This table holds calculated elastic constant C13 and volume per atom for 14 crystals of space group P4/mmm that contain nitrogen. The calculations used PBE and were run in VASP 6.6.1.

```
crystal,C13 (GPa),volume per atom (Å³)
Ni2CN,208.10,8.465
ScBN2,132.16,9.411
HfVN2,83.64,10.539
ZrVN2,86.96,10.789
Nb2CN,137.42,11.022
ZrNbN2,132.32,11.446
GaInN2,127.91,11.617
HfGeN2,106.92,11.947
ZrHfCN,107.15,12.346
YGaN2,97.09,12.873
Nb2SiN,88.07,14.009
Li2PbAsN,28.28,16.428
Lu2PN,41.21,17.529
Y2PN,44.20,19.004
```

- At the top of the volume per atom range is Y2PN with 19.004 Å³, and at the bottom is Ni2CN with 8.465 Å³.
- The elastic constant C13 and the volume per atom tend to move in opposite directions in this set.
- Against this trend, ZrHfCN has a volume per atom of 12.346 Å³, which is larger than the 10.539 Å³ of HfVN2, although its elastic constant C13 of 107.15 GPa is higher than the 83.64 GPa of HfVN2.

With PBE, volumes usually come out slightly larger than measured ones, which makes the densities slightly too low.